Below you'll find elastic constant C33, minimum optical phonon frequency and longitudinal speed of sound for 19 crystals that contain cobalt. These are calculated values (EAM, run in LAMMPS).

| crystal | C33 (GPa) | min. optical phonon at Γ (cm⁻¹) | longitudinal speed of sound (km/s) |
|---|---|---|---|
| Fe3Co4Ni5 (P4/mmm) | 195 | 105.3 | 5.30 |
| CoCu (P-3m1) | 270 | 79.7 | 5.00 |
| CoNi4Pd2Pt (P4mm) | 219 | 103.5 | 4.76 |
| Co2Cu2Ag (R3m) | 236 | 48.8 | 4.50 |
| CoNi2 (P-3m1) | 332 | 118.8 | 5.64 |
| Co2Ni2Ag (R-3m) | 256 | 60.7 | 4.84 |
| FeCo2Pd2 (R3m) | 278 | 63.5 | 4.98 |
| Fe4CoNi3 (R3m) | 284 | 42.5 | 4.98 |
| CoNiPd2 (P-6m2) | 243 | 61.0 | 4.71 |
| CoNiCu (I4mm) | 208 | 165.8 | 5.32 |
| CoCu (WC type) | 268 | 118.1 | 5.01 |
| CoAg2 (CdI2 type) | 221 | 69.5 | 4.41 |
| Fe6CoPt (R-3m) | 385 | 115.9 | 5.56 |
| CoNi6Pt (P4/mmm) | 242 | 114.7 | 5.11 |
| CoCu5 (P4/mmm) | 161 | 84.7 | 4.77 |
| Co5CuAg2 (P3m1) | 237 | 35.4 | 4.70 |
| AlCoNi (P3m1) | 318 | 135.4 | 6.39 |
| Fe2CoNi (P4mm) | 168 | 51.5 | 4.91 |
| Fe6Co6NiPt (P4mm) | 221 | 56.2 | 5.35 |

CoNiCu has the highest minimum optical phonon frequency in the table (165.8 cm⁻¹), and Co5CuAg2 has the lowest minimum optical phonon frequency (35.4 cm⁻¹). There is a general tendency for the longitudinal speed of sound to be higher where the minimum optical phonon frequency is higher, with some exceptions. One exception is CoNi4Pd2Pt compared with Fe6Co6NiPt: the minimum optical phonon frequency of CoNi4Pd2Pt is higher (103.5 cm⁻¹ against 56.2 cm⁻¹), but its longitudinal speed of sound is lower, at 4.76 km/s against 5.35 km/s.